## Band gaps across crystals with the rock-salt structure

Values for band gaps of 7 crystals with the rock-salt structure come from PBE+rVV10L calculations run in VASP 6.6.1. Geometries come from an earlier relaxation with PBEsol. Mean atomic mass comes straight from the formula, not from the calculations.

```
crystal  mean atomic mass (u)  band gap (eV)
NaF                     20.99           6.16
ScN                     29.48           0.00
ZrN                     52.62           0.00
AgF                     63.43           0.00
GeTe                   100.11           0.16
BaSe                   108.15           1.79
BaTe                   132.47           1.48
```

Sorting by the mean atomic mass does not sort the band gap in any clear way.